Calculated volume per atom, band gap and minimum optical phonon frequency of crystals that contain lead

VASP calculations with PBEsol gave the volume per atom, band gap and minimum optical phonon frequency of the 8 crystals that contain lead tabulated below.

<table>
<tr><th>crystal</th><th>structure</th><th>volume per atom (Å³)</th><th>band gap (eV)</th><th>min. optical phonon at Γ (cm⁻¹)</th></tr>
<tr><td>HfSnPb2O6</td><td>I4mm</td><td>13.8</td><td>2.36</td><td>-84.08</td></tr>
<tr><td>Ba2SrPbO</td><td>P4/mmm</td><td>30.7</td><td>0.00</td><td>-52.44</td></tr>
<tr><td>BaPbO3</td><td>R3m</td><td>15.7</td><td>0.00</td><td>37.88</td></tr>
<tr><td>CaZr2PbO6</td><td>Amm2</td><td>13.8</td><td>3.20</td><td>41.92</td></tr>
<tr><td>SrMg2Pb</td><td>P4/mmm</td><td>29.6</td><td>0.00</td><td>64.85</td></tr>
<tr><td>Y3PbC</td><td>Pm-3m</td><td>22.9</td><td>0.00</td><td>89.81</td></tr>
<tr><td>Si2PbC3</td><td>P3m1</td><td>12.7</td><td>0.34</td><td>102.76</td></tr>
<tr><td>Si2PbC3</td><td>I-4m2</td><td>12.5</td><td>1.04</td><td>141.41</td></tr>
</table>

As a rule, the volume per atom is smaller where the band gap is larger. CaZr2PbO6 and Si2PbC3 (I-4m2) run against the tendency. CaZr2PbO6 has the larger band gap, 3.20 eV against 1.04 eV, yet the larger volume per atom, 13.8 Å³ against 12.5 Å³. In the phonon frequency table, a negative value stands for an imaginary frequency, which indicates that the structure is unstable in this form.